Crystals that contain germanium and their maximum atomic spin moments

We consider here 8 crystals that contain germanium, whose maximum atomic spin moments were computed with WC in Quantum ESPRESSO and are listed in the table that follows. Before these calculations, the structures were relaxed using PBEsol. The column giving the mean atomic mass is derived from the formula, not from the calculations.

| crystal | max. spin moment of an atom (μB) | mean atomic mass (u) |
|---|---|---|
| FeAg2GeTe4 (I-42m) | 2.8 | 106.83 |
| CoRu3Si2Ge2 (Pm) | 0.5 | 70.45 |
| CoRu3Si3Ge (Pm) | 0.4 | 64.88 |
| CrGe (P2_13) | 0.7 | 62.31 |
| Co5Ni2SiGe3 (P-6m2) | 0.9 | 59.82 |
| Fe13Ge3 (Pm-3m) | 2.5 | 58.99 |
| Co5Si3Ge2 (P2/m) | 0.4 | 52.42 |
| Mn6Fe3Si2Ge (P-3m1) | 2.1 | 52.16 |

Although the mean atomic mass of Co5Si3Ge2, 52.42 u, is close to that of Mn6Fe3Si2Ge, 52.16 u, their maximum atomic spin moments differ markedly, at 0.4 μB and 2.1 μB. One looks in vain here for a systematic link between the mean atomic mass and the maximum atomic spin moment. Averaged over the 3 crystals that contain iron, the maximum atomic spin moment is 2.5 μB, compared with 0.6 μB for the others.